## Maximum shift of a host atom and defect formation energy of point defects in crystals that contain gallium

This section reports calculated values of the maximum shift of a host atom and defect formation energy for 8 point defects in crystals that contain gallium. All calculations were carried out in SevenNet 0.13.0 at the SevenNet-0+D3(BJ) level.

```
crystal     crystal structure                                      defect  max. shift of a host atom (Å)  defect formation energy (eV)
Al2GaInN4               P-42m                Ga vacancy, cell of 31 atoms                           0.20                           7.5
GaIn3Se4                 P3m1            O interstitial, cell of 33 atoms                           0.32                          -0.5
AlGa2N3                  P3m1  Ga vacancy (site 1 of 4), cell of 47 atoms                           0.34                           7.5
GaInAsP                   R3m                 P vacancy, cell of 27 atoms                           0.49                           1.6
Al2GaIn2P5                 Pm  P vacancy (site 8 of 10), cell of 39 atoms                           0.67                           2.5
Al5GaP6                  C222            P interstitial, cell of 25 atoms                           0.98                           2.3
Al5GaAs3P3               P3m1            P interstitial, cell of 49 atoms                           1.00                           2.2
Al2Ga4InP7                R3m   P vacancy (site 1 of 7), cell of 41 atoms                           1.23                           2.0
```

Knowledge of the defect formation energy of a crystal in this table gives little indication of its maximum shift of a host atom. Defect energies here refer to neutral defects, with the pure elements as the source and sink of exchanged atoms.